# Calculated volume per atom, maximum atomic spin moment and band gap on the k-point mesh for crystals that contain antimony

We consider 14 crystals that contain antimony. Their volume per atom, maximum atomic spin moment and band gap on the k-point mesh were calculated with VASP at the PBE+U level and are listed below. Gaps under 0.1 eV are given as zero. Unlike the other columns, the mean atomic mass is not calculated but taken from the formula.

<table>
<tr><th>crystal</th><th>mean atomic mass (u)</th><th>volume per atom (Å³)</th><th>max. spin moment of an atom (μB)</th><th>gap on the k-point mesh (eV)</th></tr>
<tr><td>Ni7SbO12 (Cm)</td><td>36</td><td>10.0</td><td>1.5</td><td>0.00</td></tr>
<tr><td>Ni2PbSb3O8 (Ama2)</td><td>58</td><td>15.8</td><td>1.8</td><td>0.00</td></tr>
<tr><td>NiSbO2F2 (C2/c)</td><td>42</td><td>13.5</td><td>1.8</td><td>0.00</td></tr>
<tr><td>Cs2V2Sb2O7 (P-3m1)</td><td>56</td><td>22.5</td><td>1.8</td><td>1.99</td></tr>
<tr><td>NiSb2F12 (I-42d)</td><td>35</td><td>16.1</td><td>1.9</td><td>4.26</td></tr>
<tr><td>Co2RhSbO6 (R3)</td><td>44</td><td>11.1</td><td>2.7</td><td>0.94</td></tr>
<tr><td>Cs4CrSbO5 (Cm)</td><td>71</td><td>29.2</td><td>2.9</td><td>1.51</td></tr>
<tr><td>Cr3SbO7 (R3m)</td><td>35</td><td>13.4</td><td>3.0</td><td>0.85</td></tr>
<tr><td>Fe7SbO12 (Cm)</td><td>35</td><td>10.9</td><td>4.3</td><td>1.51</td></tr>
<tr><td>Y2FeSbO7 (Imma)</td><td>42</td><td>12.5</td><td>4.3</td><td>2.32</td></tr>
<tr><td>Mn2FeSbO6 (P2_1/c)</td><td>38</td><td>11.2</td><td>4.6</td><td>1.42</td></tr>
<tr><td>EuFe4Sb12 (Im-3)</td><td>108</td><td>23.0</td><td>6.8</td><td>0.00</td></tr>
<tr><td>Sr2GdSbO6 (Fm-3m)</td><td>55</td><td>15.2</td><td>6.8</td><td>3.35</td></tr>
<tr><td>Gd3Al2Sb3P6 (I-43m)</td><td>77</td><td>26.5</td><td>7.0</td><td>0.00</td></tr>
</table>

In general, a higher mean atomic mass goes together with a larger volume per atom. Compare Co2RhSbO6 with NiSb2F12. The mean atomic mass is higher for Co2RhSbO6 (44 u, against 35 u), while the volume per atom of Co2RhSbO6 is smaller (11.1 Å³, against 16.1 Å³). Of the crystals in the table, 11 contain oxygen. Their mean volume per atom is 15.0 Å³, and that of the others 21.9 Å³.